# Table of Debye temperature, bulk modulus, density and basal-plane lattice thermal conductivity at 300 K for crystals of space group I-42d

For 10 crystals of space group I-42d, we calculated the Debye temperature, bulk modulus, density and basal-plane lattice thermal conductivity at 300 K with PET-OMat-S in UPET, and the results are gathered in the table below.

| crystal | elastic Debye temperature (K) | bulk modulus (GPa) | density (g/cm³) | basal-plane lattice thermal conductivity at 300 K (W/(m K)) |
|---|---|---|---|---|
| InBN2 | 655.6 | 210.4 | 6.50 | 20.3 |
| MgGeN2 | 625.1 | 143.5 | 4.29 | 52.2 |
| ZnGeN2 | 584.4 | 158.1 | 5.88 | 44.9 |
| ScInN2 | 402.2 | 125.5 | 5.07 | 32.7 |
| CuInS2 | 276.5 | 64.5 | 4.63 | 7.2 |
| MgHgS2 | 220.8 | 52.5 | 4.82 | 1.2 |
| InCuSe2 | 218.9 | 53.8 | 5.51 | 5.6 |
| CdPbP2 | 211.7 | 47.9 | 5.68 | 12.6 |
| AlGaBi2 | 185.8 | 35.3 | 6.32 | 13.1 |
| MgHgTe2 | 150.6 | 34.7 | 5.59 | 1.1 |

There is a general tendency for the Debye temperature to be higher in crystals whose bulk modulus is higher. An exception appears with ZnGeN2 and MgGeN2. The Debye temperature of ZnGeN2 is lower (584.4 K, against 625.1 K for MgGeN2), even though ZnGeN2 has the higher bulk modulus (158.1 GPa, against 143.5 GPa).